### Computed minimum direct gaps for crystals that contain selenium

The table below lists the minimum direct gaps of 7 crystals that contain selenium, as calculated with WC in Elk 10.4.9. The crystal structures had been relaxed with PBE+D3(BJ) before these calculations were made. The column of mean atomic mass followed from the formula alone and was not part of the calculated results.

```
crystal    structure  minimum direct gap (eV)  mean atomic mass (u)
MoSeS            R3m                     1.67                 68.99
MoSeS          P-3m1                     1.58                 68.99
WMoSe2S2        P3m1                     1.45                 83.64
ZrSnSe2S2      P-3m1                     0.76                 72.00
GaInSe2          R3m                     0.24                 85.62
WSeS           P-3m1                     1.71                 98.29
HfSe2      CdI2 type                     1.29                112.14
```

The values did not reveal any clear connection between the mean atomic mass and the minimum direct gap. A mean minimum direct gap of 1.57 eV was found for the 3 crystals that contain molybdenum, against 1.00 eV for the rest. No crystal in the table exceeded WSeS in minimum direct gap (1.71 eV), and none fell below GaInSe2 (0.24 eV).